Computed values of effective electron mass and band gap in crystals of space group P3m1

Below are effective electron mass and band gap for 16 crystals of space group P3m1. Every value is a calculated result. The calculations used PBEsol and were run in VASP 6.6.1.

\begin{tabular}{lrr}
\hline
crystal & electron mass (mₑ) & band gap (eV) \\
\hline
Al2Ga6As7P & 0.069 & 0.62 \\
ZnSnSeS & 0.132 & 0.66 \\
MgZn2HgS4 & 0.148 & 0.97 \\
Mg3Zn3Se5S & 0.155 & 1.70 \\
MgZn7O8 & 0.164 & 0.86 \\
MgZn6HgS8 & 0.180 & 1.09 \\
AlGa5N6 & 0.195 & 2.14 \\
YAlGaN3 & 0.196 & 1.71 \\
Be3HgSeS3 & 0.291 & 1.14 \\
La2AsN & 0.325 & 0.74 \\
Zn2SnS3 & 0.614 & 0.38 \\
LaY2GaO6 & 0.638 & 2.05 \\
Si9GePb2C12 & 0.704 & 1.76 \\
Ti3GeO8 & 1.317 & 3.52 \\
LaYSc2O6 & 1.503 & 3.26 \\
LaAl3O6 & 1.509 & 2.45 \\
\hline
\end{tabular}

Crystals with a larger band gap mostly have a larger effective electron mass as well. Mg3Zn3Se5S and Zn2SnS3 are an example of an exception. Although the band gap of Mg3Zn3Se5S is larger, at 1.70 eV against 0.38 eV, its effective electron mass is smaller, at 0.155 mₑ against 0.614 mₑ. The effective electron mass is largest for LaAl3O6 (1.509 mₑ) and smallest for Al2Ga6As7P (0.069 mₑ).

Band gaps calculated with PBEsol are usually smaller than measured ones.